Effective hole mass, effective electron mass and band gap of crystals of four elements

For this table we took 10 crystals of four elements and ran rSCAN calculations in VASP to get their effective hole mass, effective electron mass and band gap. The structures we used had already been relaxed with r2SCAN, a different method from the one used here. We did not compute the mean atomic mass. We just read it off the chemical formula. These calculations could not show whether every one of these crystals can actually be made. Some exist only on paper.

```
crystal     structure  hole mass (mₑ)  electron mass (mₑ)  mean atomic mass (u)  band gap (eV)
AlGaIn4As6         Cm           0.077                0.03                  83.8            0.4
Ga6SbAsP4        C222           0.178                0.13                  61.6            1.1
YSc4AlN6           Cm           0.368                0.25                  31.6            0.5
B3SbAsP          Imm2           0.229                0.33                  43.3            0.7
AlGa3B2N6          Cm           0.658                0.37                  28.5            3.2
LuZrNO2          Pmma           0.536                0.40                  62.4            1.4
YZrNO2           Pmma           0.518                0.47                  45.2            1.3
Rb2NaSbCl6      Fm-3m           2.191                0.59                  52.8            3.4
La2NiHgO6         R-3           1.124                2.10                  63.3            1.1
La2CdNiO6         R-3           1.820                2.25                  54.5            1.5
```

Looking down the effective electron mass column, La2CdNiO6 came out on top with 2.25 mₑ, while AlGaIn4As6 was at the other end with 0.03 mₑ. As a tendency rather than a strict rule, the crystals with the larger effective hole masses also had the larger effective electron masses. Take AlGa3B2N6 and YZrNO2. AlGa3B2N6 had a larger effective hole mass (0.658 mₑ vs. 0.518 mₑ) but a smaller effective electron mass (0.37 mₑ vs. 0.47 mₑ), which went against the trend. When we split the table, the 4 crystals that contain oxygen averaged an effective electron mass of 1.30 mₑ and the rest one of 0.28 mₑ.